For this part of the report we calculated the ionisation energy and band gap of 10 films that contain silicon using LDA in CP2K, and the results are collected in the table.

```
crystal       crystal structure             film  ionisation energy (eV)  band gap (eV)
Si3Ge(100)               Pmn2_1  7.8 Å, H-capped                     4.6            1.2
TiSiO4(100)                Cmmm           15.7 Å                     7.8            0.8
SiGeO4(001)              P2_1/c            9.3 Å                     7.5            2.6
SiC(10-10)             wurtzite  5.4 Å, H-capped                     5.0            3.4
Si3N4(0001)              P6_3/m            7.3 Å                     6.1            1.9
Si5Ge(11-20)               P3m1  5.8 Å, H-capped                     4.7            1.5
SnSiO4(100)              Pmn2_1            5.9 Å                     8.0            1.6
MgSiO3(001)                Pnma            4.7 Å                     6.4            3.4
SiGe5(100)                 Imm2  8.0 Å, H-capped                     4.1            1.2
SiGe(11-20)            wurtzite  5.8 Å, H-capped                     4.9            2.2
```

The ionisation energy ranges from 4.1 eV for SiGe5(100) up to 8.0 eV for SnSiO4(100). Comparing the ionisation energy with the band gap does not show a clear pattern for these crystals. We split the table into the 4 crystals that contain oxygen and the others. The mean ionisation energy is 7.4 eV for the first group and 4.9 eV for the second.